# Layer spacing, minimum direct gap, interlayer binding energy and mean nearest-neighbour distance for a set of sheets that contain tellurium

This entry covers 7 sheets that contain tellurium. Their layer spacing, minimum direct gap, interlayer binding energy and mean nearest-neighbour distance were calculated with PBE+D3(BJ), using Quantum ESPRESSO.

```
crystal                         form  layer spacing (Å)  minimum direct gap (eV)  binding energy of the two layers (J/m²)  mean nearest-neighbour distance (Å)
Sb2Te3       turned 180°, Te over Sb            10.1766                    0.479                                     0.44                                3.027
Bi2TeSe2     turned 180°, Se over Bi             9.8771                    0.798                                     0.38                                2.942
Sb2Te2Se        parallel, Te over Sb            10.1510                    0.461                                     0.38                                2.949
InTe      parallel, Te over a hollow             8.6936                    1.057                                     0.30                                2.823
BiSbTe3      turned 180°, Te over Te            11.2548                    0.825                                     0.24                                3.050
Bi2Te2Se     turned 180°, Te over Te            11.0741                    0.909                                     0.23                                3.049
Bi2Te3       turned 180°, Te over Te            11.3632                    0.991                                     0.23                                3.091
```

The order by mean nearest-neighbour distance and the order by layer spacing are identical for every crystal in the table. Bi2Te3 has the largest mean nearest-neighbour distance in the table, at 3.091 Å. InTe has the smallest, at 2.823 Å.